# Computed volume per atom, formation energy and density of crystals of space group R-3m that contain tellurium

Below are the volume per atom, formation energy and density of 11 crystals of space group R-3m that contain tellurium. These were computed, not measured. We used PBE+D3(BJ) as run in VASP 6.6.1.

| crystal | volume per atom (Å³) | formation energy (eV/atom) | density (g/cm³) |
|---|---|---|---|
| Sb2TeSe2 | 27.86 | -0.198 | 6.3 |
| MnBi2Te4 | 30.50 | -0.206 | 7.6 |
| Al2Bi2Te3 | 28.38 | -0.226 | 7.1 |
| Al2TeSe2 | 22.76 | -0.625 | 5.0 |
| Ga2Te2Se | 24.25 | -0.234 | 6.5 |
| Ce2TeI2 | 35.61 | -1.457 | 6.2 |
| GaGeTe | 27.58 | -0.207 | 5.4 |
| La2TeI2 | 37.35 | -1.700 | 5.9 |
| Ga2Bi2Te3 | 28.03 | -0.144 | 8.0 |
| BiSbTe3 | 32.52 | -0.176 | 7.3 |
| In2Bi2Te3 | 31.25 | -0.198 | 7.8 |

Density and formation energy tended to rise together. A higher density usually came with a higher formation energy. The tendency failed for Al2Bi2Te3 and Sb2TeSe2. Al2Bi2Te3 had a higher density (7.1 g/cm³ against 6.3 g/cm³). But its formation energy of -0.226 eV/atom was lower than the -0.198 eV/atom of Sb2TeSe2.